### Minimum direct gap and volume per atom across a set of crystals that contain indium

For this exercise we calculated the minimum direct gap and volume per atom of 11 crystals that contain indium with r2SCAN, using the unnamed plane-wave code, and collected the results in the table. Not all of these crystals need be possible to make. The calculations do not settle that question, and some entries exist only on paper.

| crystal | structure | minimum direct gap (eV) | volume per atom (Å³) |
|---|---|---|---|
| InTe | I4/mcm | 0.24 | 33.32 |
| AlGaIn2Se6 | R3 | 0.34 | 23.36 |
| ScGa2InS6 | P-3m1 | 0.37 | 20.92 |
| AlIn2Sb2As | Imm2 | 0.43 | 30.68 |
| Al3In3Sb2AsP3 | P31m | 0.44 | 26.19 |
| GaInCu2Te4 | I-4 | 0.60 | 28.82 |
| V3In3N8 | P-6 | 0.99 | 14.86 |
| InTlSe2 | I4/mcm | 1.04 | 28.85 |
| InCuO2 | R-3m | 1.18 | 13.67 |
| InSb2BrO4 | P4/mmm | 2.10 | 15.84 |
| Al2GaInN4 | I-4 | 2.55 | 11.78 |

- No crystal in the table exceeds Al2GaInN4 in minimum direct gap (2.55 eV), and none falls below InTe (0.24 eV).
- Crystals with a larger volume per atom mostly have a smaller minimum direct gap, although this is a tendency rather than a strict rule.
- InTlSe2 and ScGa2InS6 go against this. The volume per atom is larger for InTlSe2 (28.85 Å³) than for ScGa2InS6 (20.92 Å³), whereas the minimum direct gap of InTlSe2, 1.04 eV, is larger than that of ScGa2InS6, 0.37 eV.